VASP calculations with r2SCAN-L provided the densities of states near the Fermi level of the 9 crystals of space group R-3m in the table. Before these calculations, the structures had been relaxed with r2SCAN. The mean atomic mass is determined by the formula and requires no calculation.

| crystal | DOS within 0.2 eV of the Fermi level (states/eV per atom) | mean atomic mass (u) |
|---|---|---|
| HfTiC2 | 0.14 | 63 |
| CoPdO2 | 0.15 | 49 |
| CaSi2 | 0.15 | 32 |
| BaCu4As2 | 0.24 | 77 |
| Ag3Au2 | 0.26 | 144 |
| AlNi | 0.40 | 43 |
| TiVC2 | 0.43 | 31 |
| GaInAs2 | 0.57 | 84 |
| Sc3S2 | 0.91 | 40 |

Among the crystals listed, the mean atomic mass gives no clear indication of the density of states near the Fermi level.